Listed below are 18 crystals that contain magnesium together with their effective electron mass and minimum direct gap. Each value comes from a calculation with LDA in VASP. All calculations used structures that had been relaxed beforehand with PBEsol.

| crystal | structure | electron mass (mₑ) | minimum direct gap (eV) |
|---|---|---|---|
| MgSc2HfO6 | R3 | 2.10 | 4.532 |
| MgZnW2O8 | P2 | 1.67 | 3.099 |
| MgHfF6 | R-3 | 0.61 | 7.290 |
| Mg2ZrTiO6 | Pmm2 | 0.49 | 2.950 |
| Lu2MgHfO6 | R3 | 0.44 | 4.466 |
| Mg2ZrSiO6 | Pmm2 | 0.41 | 3.157 |
| Mg2ZrGeO6 | Pmm2 | 0.40 | 2.804 |
| MgGeO3 | Pnma | 0.39 | 3.022 |
| MgAl2Se2S2 | I4_1md | 0.37 | 1.668 |
| MgZnSnO3 | P3m1 | 0.33 | 1.109 |
| Mg2GeSnO6 | R3 | 0.33 | 2.730 |
| Mg2ZnPbTe4 | Cm | 0.33 | 1.513 |
| Mg3Zn2O5 | R-3m | 0.32 | 2.418 |
| Mg2Sn2SeS3 | Pm | 0.30 | 0.543 |
| MgZnO2 | C2/m | 0.28 | 2.416 |
| MgZnCd2S4 | Pm | 0.16 | 1.541 |
| MgZnSe2 | P3m1 | 0.12 | 1.477 |
| Mg2ZnHgTe4 | Cm | 0.09 | 0.819 |

Of the crystals in the table, MgHfF6 has the largest minimum direct gap, at 7.290 eV, and Mg2Sn2SeS3 has the smallest, at 0.543 eV. In most cases, a larger effective electron mass goes together with a larger minimum direct gap.

Comparing MgZnSnO3 with MgZnO2 shows an exception. The effective electron mass of MgZnSnO3 is larger (0.33 mₑ against 0.28 mₑ), while its minimum direct gap is smaller (1.109 eV against 2.416 eV). Averaged over the 3 crystals that contain hafnium, the minimum direct gap is 5.429 eV, compared with 2.084 eV for the rest. Calculations of this kind do not show whether all of these crystals can be made, and some of them exist only on paper.